For 10 crystals that contain carbon, the density and mean nearest-neighbour distance were calculated with CHGNet 0.3.0 in the chgnet package. The values are given below. Values of mean atomic mass follow directly from the chemical formula.

```
crystal	mean atomic mass (u)	density (g/cm³)	mean nearest-neighbour distance (Å)
HfC (P6_3/mmc)	95	10.73	2.2108
Nb2InC (P6_3/mmc)	78	8.00	2.4163
SnC (wurtzite)	65	6.59	2.2019
TiTaC2 (R-3m)	63	9.74	2.1958
Mn6AlGaC2 (Fm-3m)	45	6.78	2.0608
TiMoCN (P3m1)	42	6.85	2.1605
Cr2AlC (P6_3/mmc)	36	5.37	2.1380
Ti4CN3 (Cmmm)	31	5.24	2.1309
Ti2CN (R-3m)	30	5.11	2.1267
Al4CN2O (I-42m)	20	3.05	1.9275
```

Where the mean nearest-neighbour distance is larger, the mean atomic mass is mostly higher too. An exception is Cr2AlC: its mean nearest-neighbour distance is larger than that of Mn6AlGaC2 (2.1380 Å against 2.0608 Å), yet its mean atomic mass is lower (36 u against 45 u).

The mean nearest-neighbour distance of Nb2InC, 2.4163 Å, is the largest mean nearest-neighbour distance in the table. At the other end stands Al4CN2O with 1.9275 Å. The mean nearest-neighbour distance of HfC (2.2108 Å) is close to that of TiTaC2 (2.1958 Å). Their mean atomic masses, 95 u and 63 u, differ clearly.